Maximum shift of a host atom, defect formation energy and outward shift of the neighbours of point defects in crystals that contain aluminium

For 16 point defects in crystals that contain aluminium, the maximum shift of a host atom, defect formation energy and outward shift of the neighbours were calculated with SevenNet-0 using SevenNet, and the results are given below.

| crystal | crystal structure | defect | max. shift of a host atom (Å) | defect formation energy (eV) | mean outward shift of neighbours (Å) |
|---|---|---|---|---|---|
| AlAg | P4/mmm | Ag-on-Al antisite (next to 12 Al), cell of 24 atoms | 0.0 | −0.070 | 0.006 |
| TiTa3Al2C2 | P3m1 | Al-on-Ta antisite (site 1 of 3), cell of 32 atoms | 0.1 | 1.672 | 0.000 |
| Al5Ga3Au4 | P-43m | Ga vacancy, cell of 23 atoms | 0.1 | 0.719 | 0.006 |
| Ga3AlAs4 | Amm2 | As-on-Al antisite, cell of 32 atoms | 0.1 | 1.690 | 0.056 |
| AlGa4Sb3As2 | R3m | Al-on-Sb antisite (site 3 of 3), cell of 30 atoms | 0.1 | 0.856 | −0.072 |
| Al2AsP | R3m | As-on-Al antisite (next to 1 As and 3 P), cell of 28 atoms | 0.1 | 1.682 | 0.085 |
| Al2Ga3As3P2 | R3m | Ga-on-P antisite (next to 4 Al), cell of 30 atoms | 0.1 | 2.216 | 0.125 |
| AlGaIn2O6 | R3 | In-on-Ga antisite, cell of 40 atoms | 0.2 | 0.699 | 0.112 |
| Al2O3 | Pbcn | Al vacancy, cell of 39 atoms | 0.2 | 3.074 | 0.170 |
| AlInO3 | R3c | Al-on-In antisite, cell of 40 atoms | 0.2 | −3.223 | −0.167 |
| AlIn5N6 | P3m1 | In vacancy (site 1 of 5), cell of 35 atoms | 0.3 | 6.245 | 0.181 |
| TaAlO4 | Pbcn | Ta vacancy, cell of 47 atoms | 0.3 | 17.435 | 0.209 |
| GaAlP2 | R3m | Ga vacancy, +4.5% biaxial strain in the (0001) plane, cell of 27 atoms | 0.4 | 3.258 | −0.218 |
| Al8GaInAs10 | Cm | As vacancy (site 8 of 10), cell of 39 atoms | 0.6 | 3.315 | −0.431 |
| Mg2AlInP2O10 | P2_1 | O vacancy (site 7 of 10), cell of 31 atoms | 0.7 | 4.081 | 0.142 |
| AlGaIn2S6 | R3 | In vacancy (site 2 of 2), cell of 29 atoms | 0.7 | 3.201 | −0.001 |

The highest defect formation energy in the table is found for the Ta vacancy in TaAlO4 (17.435 eV), the lowest for the Al-on-In antisite in AlInO3 (−3.223 eV). Crystals with a larger maximum shift of a host atom tend to have a higher defect formation energy as well. One deviation is found for the In-on-Ga antisite in AlGaIn2O6 and the As-on-Al antisite in Ga3AlAs4. The maximum shift of a host atom is 0.2 Å for the In-on-Ga antisite in AlGaIn2O6 and 0.1 Å for the As-on-Al antisite in Ga3AlAs4, while the defect formation energy is 0.699 eV and 1.690 eV, so the defect formation energy of the In-on-Ga antisite in AlGaIn2O6 is lower despite its larger maximum shift of a host atom. Neutral defects are considered, with energies referenced to the pure elements for the atoms exchanged.